Transverse speed of sound, Young's modulus and maximum zone-centre phonon frequency without LO shift of crystals that contain selenium

I used the unnamed code with PBEsol to calculate the transverse speed of sound, Young's modulus and maximum zone-centre phonon frequency without LO shift of 6 crystals that contain selenium, and the table lists the results.

| crystal | transverse speed of sound (km/s) | Young's modulus (GPa) | max. phonon at Γ, no LO shift (cm⁻¹) |
|---|---|---|---|
| BeCu2SiSeS3 (Cm) | 3.14 | 106.85 | 558.1 |
| In2Cu2SeS3 (C2) | 2.23 | 68.39 | 310.9 |
| ZnHgSe2 (Pna2_1) | 1.68 | 52.98 | 216.4 |
| BeCdHgSe3 (P3m1) | 1.68 | 48.43 | 516.5 |
| Zn2Cd3Hg3Se8 (Cmm2) | 1.61 | 46.28 | 210.8 |
| ZnHgTeSe (P3m1) | 1.55 | 44.60 | 174.9 |

The table shows a general trend of higher maximum zone-centre phonon frequencies without LO shift in crystals with higher transverse speeds of sound. Compared with BeCdHgSe3, In2Cu2SeS3 has a higher transverse speed of sound, 2.23 km/s against 1.68 km/s. Its maximum zone-centre phonon frequency without LO shift, however, is lower: 310.9 cm⁻¹ for In2Cu2SeS3 and 516.5 cm⁻¹ for BeCdHgSe3. The maximum zone-centre phonon frequency without LO shift ranges from 174.9 cm⁻¹ for ZnHgTeSe to 558.1 cm⁻¹ for BeCu2SiSeS3.

Calculations of this kind do not show whether all of these crystals can be made, and some of them exist only on paper.